Minimum direct gaps of crystals of space group P-4m2 that contain arsenic

The minimum direct gaps of 15 crystals of space group P-4m2 that contain arsenic were calculated with HSE06 in VASP 6.6.1 and are gathered in the table that follows. Before these calculations, each structure was relaxed with PBE. The mean atomic mass needs no calculation of this kind, since it is fixed by the formula of each crystal.

```
crystal     mean atomic mass (u)  minimum direct gap (eV)
Ga2AsN                     57.09                     0.34
GaInAs2                    83.60                     0.40
Ga4Sb3As                   89.89                     0.48
In2AsP                     83.88                     0.65
GaIn3As2P2                 78.25                     0.75
In4AsP3                    78.39                     0.93
GaBAs2                     57.59                     1.36
Al2SbAs                    62.66                     1.37
AlBAs2                     46.91                     1.44
B2SbAs                     54.58                     1.52
GaAlAs2                    61.64                     1.70
Ga2AsP                     61.34                     1.70
Ga4AsP3                    55.84                     2.11
Al2AsP                     39.96                     2.18
Al4AsP3                    34.47                     2.23
```

At 2.23 eV, the minimum direct gap of Al4AsP3 is the largest listed, whereas that of Ga2AsN, at 0.34 eV, is the smallest. Crystals with a larger minimum direct gap tend to have a lower mean atomic mass, though the trend is not strict. Among the crystals that break the pattern are In4AsP3 and Ga2AsN, where a larger minimum direct gap for In4AsP3 (0.93 eV against 0.34 eV) goes with a higher mean atomic mass (78.39 u against 57.09 u). Separating out the 4 crystals that contain indium gives a mean minimum direct gap of 0.68 eV for that group and 1.49 eV for the remainder.